Computed longitudinal speed of sound, shear modulus, maximum zone-centre phonon frequency without LO shift and volume per atom of selected crystals that contain molybdenum

The table lists the longitudinal speed of sound, shear modulus, maximum zone-centre phonon frequency without LO shift and volume per atom of 9 crystals that contain molybdenum, calculated with PET-OMAD-S in UPET.

```
crystal        structure  longitudinal speed of sound (km/s)  shear modulus (GPa)  max. phonon at Γ, no LO shift (cm⁻¹)  volume per atom (Å³)
Ti2NbMoN2           Imm2                                6.77                   95                                673.66                 12.42
Ti2Ru3MoSi3         Amm2                                6.63                   91                                460.90                 13.93
GaMo6P              Pm-3                                6.53                  127                                297.63                 14.39
TiMo3               R-3m                                5.83                   70                                280.21                 15.25
Hf3MoN4            P-6m2                                5.82                  130                                617.81                 10.92
WMo3              P4/mmm                                5.63                  100                                254.08                 15.42
TaW6Mo              P2/m                                4.81                  106                                224.91                 15.86
HfMo2        cubic Laves                                4.58                   47                                330.15                 17.55
Ta2Mo               Fmmm                                4.13                   45                                194.28                 16.80
```

As a tendency, the longitudinal speed of sound decreases as the volume per atom increases, so crystals with a larger volume per atom mostly show a lower longitudinal speed of sound. Ti2Ru3MoSi3 goes against this tendency: its volume per atom is larger than that of Hf3MoN4 (13.93 Å³ against 10.92 Å³), yet its longitudinal speed of sound is higher (6.63 km/s against 5.82 km/s). The highest longitudinal speed of sound belongs to Ti2NbMoN2, at 6.77 km/s, while Ta2Mo has the lowest, at 4.13 km/s.